### Computed formation energy, density and mean nearest-neighbour distance across crystals that contain fluorine

We report the formation energy, density and mean nearest-neighbour distance of 10 crystals that contain fluorine, calculated at the SevenNet-l3i5 level with SevenNet. We list the mean atomic mass for reference. It follows from the formula.

| crystal | structure | mean atomic mass (u) | formation energy (eV/atom) | density (g/cm³) | mean nearest-neighbour distance (Å) |
|---|---|---|---|---|---|
| MgHF | P4/nmm | 14.8 | -1.7619 | 2.559 | 2.1022 |
| NaF | rock salt | 21.0 | -2.7598 | 2.690 | 2.3490 |
| Mg3CdF8 | Cmcm | 28.1 | -3.2195 | 3.741 | 2.0336 |
| CaClF | P6_3/mmc | 31.5 | -3.1371 | 2.791 | 2.5451 |
| RbKCa2F6 | Fm-3m | 31.9 | -3.4955 | 2.903 | 2.4368 |
| La2YH6F3 | R-3m | 35.8 | -1.6953 | 3.767 | 2.2529 |
| CuF | wurtzite | 41.3 | -0.9916 | 5.793 | 1.9274 |
| Al2TlAgF8 | I4/mmm | 43.2 | -2.8611 | 5.093 | 1.9971 |
| MgHgF4 | Cmmm | 50.1 | -2.4575 | 5.821 | 2.0756 |
| Ti2Pb2N3F3 | Pmmm | 60.9 | -1.4479 | 7.575 | 2.1712 |

At the two ends of the density range sit Ti2Pb2N3F3, with 7.575 g/cm³, and MgHF, with 2.559 g/cm³. The mean atomic mass and the density broadly rise together: where the mean atomic mass is higher, the density is mostly higher. An exception appears for CaClF and Mg3CdF8, where CaClF has the higher mean atomic mass (31.5 u against 28.1 u) but a lower density (2.791 g/cm³ against 3.741 g/cm³). CaClF has heavier atoms than Mg3CdF8, yet it is less dense. The reason is the volume per atom, 18.750 Å³ for CaClF against 12.478 Å³ for Mg3CdF8.